## Calculated Young's modulus, lattice parameter a and Poisson's ratio of crystals of space group Im-3

Listed below are the Young's modulus, lattice parameter a and Poisson's ratio of 8 crystals of space group Im-3, as calculated with PBEsol in the unnamed code.

| crystal | Young's modulus (GPa) | a (Å) | Poisson's ratio |
|---|---|---|---|
| PdSb3 | 74 | 9.42 | 0.35 |
| IrBi3 | 111 | 9.67 | 0.29 |
| FeSb3 | 122 | 9.05 | 0.28 |
| RhSb3 | 143 | 9.25 | 0.26 |
| CoSb3 | 156 | 8.99 | 0.23 |
| IrSb3 | 161 | 9.28 | 0.25 |
| IrAs3 | 224 | 8.48 | 0.24 |
| IrP3 | 292 | 8.01 | 0.24 |

In most cases, the Young's modulus is lower where the Poisson's ratio is higher. The tendency does not hold for IrAs3 and CoSb3. With a Poisson's ratio of 0.24, IrAs3 exceeds CoSb3 (0.23), but its Young's modulus, 224 GPa, is higher than that of CoSb3, 156 GPa. Along the series IrP3 292 GPa, IrAs3 224 GPa, IrSb3 161 GPa, IrBi3 111 GPa, in which one element is replaced by the next member of its group, the Young's modulus falls at each step. A mean Young's modulus of 131 GPa is obtained for the 5 crystals that contain antimony, and one of 209 GPa for the rest. Values of the Young's modulus range from 74 GPa for PdSb3 to 292 GPa for IrP3.